The band gaps of crystals with the zinc-blende structure from calculation

This table holds calculated band gaps for 9 crystals with the zinc-blende structure. The calculations used PBE0 and were run in PySCF. For the structures, I used the result of a relaxation with LDA done before these runs. The mean atomic mass column is derived from the formulas, not from the calculations.

| crystal | mean atomic mass (u) | band gap (eV) |
|---|---|---|
| InSb | 118 | 1.0 |
| InAs | 95 | 1.1 |
| HfC | 95 | 1.6 |
| GaSb | 96 | 1.6 |
| CdSe | 96 | 2.0 |
| GaAs | 72 | 2.2 |
| AlSb | 74 | 2.3 |
| SiC | 20 | 3.0 |
| GeC | 42 | 3.3 |

Crystals with a higher mean atomic mass mostly have a smaller band gap. Against this trend, CdSe has a band gap of 2.0 eV, which is larger than the 1.1 eV of InAs, although its mean atomic mass of 96 u is higher than the 95 u of InAs.